Below are 10 aluminium-doped crystals with their distance to the site's neighbours, change in volume per atom and substitution energy. I computed every value in UPET 0.3.1 at the PET-OMAD-S level.

| crystal | crystal structure | defect | mean distance to neighbours (Å) | change in volume (%) | substitution energy (eV) |
|---|---|---|---|---|---|
| ZrTiSi2 | Pmn2_1 | Al-doped, cell of 32 atoms | 2.681 | 0.8 | 0.973 |
| VZn3 | Cu3Au type | Al-doped, cell of 32 atoms | 2.670 | 0.3 | -0.488 |
| ZnHg2Te3 | Imm2 | Al-doped, cell of 30 atoms | 2.651 | 0.7 | -0.038 |
| Hg2TeSe | R3m | Al-doped, cell of 28 atoms | 2.578 | -1.0 | -1.052 |
| Cd4Te2SeS | R3m | Al-doped, cell of 32 atoms | 2.518 | -0.9 | 0.067 |
| Si5Ge7 | R3 | Al-doped, cell of 24 atoms | 2.442 | 1.0 | 0.440 |
| Si5Ge | P3m1 | Al-doped, cell of 36 atoms | 2.417 | 0.6 | 0.774 |
| Mg2Zn2TeS3 | Amm2 | Al-doped, cell of 32 atoms | 2.381 | 0.7 | 0.173 |
| CoNi3Si8 | Pm-3m | Al-doped, cell of 24 atoms | 2.363 | 0.5 | -0.341 |
| MgZn5O6 | R3 | Al-doped, cell of 48 atoms | 1.801 | -0.2 | -3.034 |

The substitution energy ranges from -3.034 eV for Al-doped MgZn5O6 up to 0.973 eV for Al-doped ZrTiSi2. On the whole, a higher substitution energy goes with a larger change in volume per atom in this table. Al-doped Cd4Te2SeS has a higher substitution energy than Al-doped VZn3 (0.067 eV against -0.488 eV), yet its change in volume per atom is smaller (-0.9 % against 0.3 %). Of the crystals in the table, 4 contain silicon. Their mean substitution energy is 0.462 eV, while the others average -0.729 eV. All defects I list are neutral. Their energies assume that atoms are exchanged with the pure elements.